**Crystals of space group Pmmm: electron mean free path at 300 K, formation energy, electron–phonon coupling constant and density of states near the Fermi level from calculation**

For each of 8 crystals of space group Pmmm, the following table gives the electron mean free path at 300 K, formation energy, electron–phonon coupling constant and density of states near the Fermi level as calculated with r2SCAN in the unnamed code.

```
crystal     electron mean free path at 300 K (nm)  formation energy (eV/atom)  electron–phonon coupling λ  DOS within 0.2 eV of the Fermi level (states/eV per atom)
ZrHf3N4                                       4.3                      -1.898                       0.909                                                      0.299
TiTa3C4                                       4.8                      -0.864                       0.693                                                      0.323
Al4CoNi2Rh                                   15.6                      -0.738                       0.233                                                      0.484
HfTi3N4                                       3.4                      -1.915                       0.777                                                      0.383
ZrTi3N4                                       3.2                      -1.897                       0.847                                                      0.389
Al4CoNi2Ir                                   13.6                      -0.716                       0.239                                                      0.449
Al4CoNi2Cu                                   11.4                      -0.523                       0.307                                                      0.465
Hf3TiN4                                       3.4                      -1.883                       0.968                                                      0.342
```

Among these crystals, Al4CoNi2Rh has the highest density of states near the Fermi level, 0.484 states/eV per atom, and ZrHf3N4 the lowest density of states near the Fermi level, 0.299 states/eV per atom. Crystals with a larger electron–phonon coupling constant tend to have a lower density of states near the Fermi level. Compared with TiTa3C4, ZrTi3N4 has a larger electron–phonon coupling constant (0.847 vs. 0.693) and still a higher density of states near the Fermi level (0.389 states/eV per atom vs. 0.323 states/eV per atom), contrary to the trend.